**Films that contain sulfur: mean nearest-neighbour distance and surface energy**

We calculated the mean nearest-neighbour distance and surface energy of 9 films that contain sulfur with PET-OMAD-S in UPET, and the table summarizes the results.

```
crystal            crystal structure    film  mean nearest-neighbour distance (Å)  surface energy (J/m²)
CsKS(110)               half-Heusler  10.9 Å                                3.184                    0.2
Ge4SnTe2S3(11-20)                R3m   8.1 Å                                2.540                    0.2
BiSb3Te4S2(010)                   Cm   8.3 Å                                2.674                    0.3
CsLiS(11-20)                P6_3/mmc   4.3 Å                                2.577                    0.3
ZnCd4Se3S2(100)                 Imm2   6.2 Å                                2.448                    0.4
Mg2SeS(11-20)                   P3m1   6.2 Å                                2.426                    0.5
Mg4CdS5(100)                   I-4m2   8.1 Å                                2.400                    0.6
MgS2(11-20)                     R-3m   9.8 Å                                2.228                    0.6
ZrSiS(100)                    P4/nmm   8.8 Å                                2.540                    1.8
```

Crystals with a larger mean nearest-neighbour distance mostly have a lower surface energy, though this is a tendency and not a strict rule. The trend does not hold for ZrSiS(100) and Mg2SeS(11-20). The mean nearest-neighbour distance is 2.540 Å for ZrSiS(100) and 2.426 Å for Mg2SeS(11-20), while the surface energy is 1.8 J/m² and 0.5 J/m² respectively, so the surface energy of ZrSiS(100) is higher.